**Calculated densities: crystals of space group I4/mmm**

The table below collects the densities for 8 crystals of space group I4/mmm, computed with SevenNet-0 in SevenNet 0.13.0. Keep in mind that the mean atomic mass is not an output of the calculations, because the formula fixes it.

| crystal | density (g/cm³) | mean atomic mass (u) |
|---|---|---|
| Ba3Zr2Te7 | 5.46 | 124.0 |
| Mg4CuO5 | 4.15 | 24.1 |
| BaRh2P2 | 6.53 | 81.0 |
| CoNi2Si6 | 4.82 | 38.3 |
| LaMn2Si2 | 5.91 | 61.0 |
| Sr2SnO4 | 5.52 | 51.1 |
| CaO2 | 3.19 | 24.0 |
| NbAl3 | 4.49 | 43.5 |

- Of all the crystals here, BaRh2P2 gives the highest density, 6.53 g/cm³, and CaO2 the lowest density, 3.19 g/cm³.
- On the whole, mean atomic mass and density go up together, in the sense that crystals whose mean atomic mass is higher mostly have a higher density.
- Not every pair fits. With 124.0 u, Ba3Zr2Te7 has a higher mean atomic mass than LaMn2Si2 (61.0 u), and still its density of 5.46 g/cm³ is lower than that of LaMn2Si2, 5.91 g/cm³.
- Because density is mean atomic mass over volume per atom, heavier atoms can be offset by more space. That is what happens for Ba3Zr2Te7: its volume per atom is 37.722 Å³, against 17.125 Å³ for LaMn2Si2, so it is the less dense of the two.
- Split the table into the 3 crystals that contain oxygen and the others, and the mean density is 4.29 g/cm³ for the first group and 5.44 g/cm³ for the second.